# Calculated density of states near the Fermi level and mean nearest-neighbour distance of crystals that contain silver

Using VASP at the r2SCAN+rVV10 level, we obtain the density of states near the Fermi level and mean nearest-neighbour distance of 13 crystals that contain silver, listed in the table. The formula fixes the mean atomic mass, so this column is not a calculated result.

| crystal | structure | mean atomic mass (u) | DOS within 0.2 eV of the Fermi level (states/eV per atom) | mean nearest-neighbour distance (Å) |
|---|---|---|---|---|
| GaAgO2 | P4/mmm | 52.4 | 0.40 | 2.0597 |
| LaAgO3 | cubic perovskite | 59.0 | 0.17 | 2.1919 |
| TiCu4Ag | F-43m | 68.3 | 0.65 | 2.5394 |
| AlAgSb2Se5 | P3m1 | 85.9 | 0.16 | 2.7150 |
| V3Ag | Cu3Au type | 65.2 | 1.63 | 2.7170 |
| ZnAg | Fd-3m | 86.6 | 0.24 | 2.7232 |
| CsKAgAuCl6 | F-43m | 69.0 | 0.22 | 2.7336 |
| AgPt2IrMo4 | Pmm2 | 134.3 | 0.62 | 2.7348 |
| In4Ni3Ag | Im-3m | 92.9 | 0.36 | 2.7560 |
| AlAg | P-3m1 | 67.4 | 0.25 | 2.7580 |
| MnAg | CsCl type | 81.4 | 0.46 | 2.7719 |
| Ag2PdSn | Pm | 110.2 | 0.35 | 2.8224 |
| Cd2AgAu | Heusler | 132.4 | 0.24 | 2.8874 |

In most cases a higher mean atomic mass comes with a larger mean nearest-neighbour distance. AlAgSb2Se5 departs from this tendency. Its mean atomic mass is higher than that of AlAg (85.9 u against 67.4 u), but its mean nearest-neighbour distance is smaller (2.7150 Å against 2.7580 Å). Cd2AgAu gives the largest mean nearest-neighbour distance, 2.8874 Å. At the other end, GaAgO2 gives 2.0597 Å. These calculations do not show whether all of these crystals can be made, and some of them exist only on paper.